The table below lists the calculated volume per atom and formation energy of 11 crystals of space group P3m1 that contain nitrogen. All values were obtained with PBEsol in VASP.

```
crystal       volume per atom (Å³)  formation energy (eV/atom)
Ga6As5N                     20.760                     −0.1827
GaAs2N3                     15.648                      0.3191
Al3Ga4BAs4N4                15.550                     −0.2344
In4B4As3PN4                 14.508                     −0.1220
EuSiN2                      13.461                     −0.8093
TaNb3CN3                    13.034                     −0.6668
Ni2NCl                      12.773                      0.0547
TaMo3CN3                    12.152                     −0.2758
HfNb2Mo3N6                  10.345                     −0.9665
AlGa2BN4                     9.785                     −0.7686
Ti2Nb3CrN6                   9.755                     −1.3550
```

As a rule, though not without exceptions, the volume per atom rises with the formation energy. One departure from the rule concerns Ni2NCl and Al3Ga4BAs4N4. Although Ni2NCl has the higher formation energy (0.0547 eV/atom, compared with −0.2344 eV/atom), its volume per atom of 12.773 Å³ is smaller than the 15.550 Å³ of Al3Ga4BAs4N4. Those 4 crystals that contain arsenic average 16.617 Å³ in volume per atom, while the remaining ones average 11.615 Å³. The volume per atom ranges from 9.755 Å³ for Ti2Nb3CrN6 to 20.760 Å³ for Ga6As5N.